# Calculated mean nearest-neighbour distance, electron affinity and band gap for films with (001) faces that contain chlorine

For 12 films with (001) faces that contain chlorine, the mean nearest-neighbour distance, electron affinity and band gap were computed at the r2SCAN level with VASP 6.6.1. The values are given in the table.

```
crystal	crystal structure	film	mean nearest-neighbour distance (Å)	electron affinity (eV)	band gap (eV)
CsCl(001)	rock salt	14.2 Å	3.467	0.71	5.356
TlCl(001)	rock salt	9.5 Å	3.138	2.60	3.109
BaCl2(001)	Pnma	18.7 Å	3.088	1.20	5.707
InCl(001)	Cmcm	11.2 Å	2.801	3.22	1.999
CsAgCl2(001)	Cmcm	8.3 Å	2.791	2.35	3.291
NaCl(001)	rock salt	11.2 Å	2.779	1.09	5.949
AgCl(001)	rock salt	10.9 Å	2.741	4.15	1.618
Na2AgCl3(001)	–	8 Å, Na at the surface	2.717	2.52	2.554
CaCl2(001)	Pnnm	4.1 Å	2.626	2.03	6.299
Rb2CuBr2Cl2(001)	Cmce	3.6 Å	2.581	4.80	1.220
CdCl2(001)	Pnnm	5.8 Å	2.457	4.52	3.087
CsClO4(001)	F-43m	16.2 Å	1.757	1.16	6.265
```

The data showed a general tendency for the electron affinity to be smaller where the band gap was larger. The comparison of CaCl2(001) with CsCl(001) ran counter to this: a band gap of 6.299 eV against 5.356 eV came with an electron affinity of 2.03 eV against 0.71 eV, so the electron affinity of CaCl2(001) was larger. The band gap ranged from 1.220 eV for Rb2CuBr2Cl2(001) to 6.299 eV for CaCl2(001). For TlCl(001) and CdCl2(001), the band gap was almost equal (3.109 eV against 3.087 eV), whereas the electron affinity differed clearly (2.60 eV against 4.52 eV). Averaged over the 3 crystals that contain silver, the band gap was 2.488 eV. The remaining crystals averaged 4.332 eV.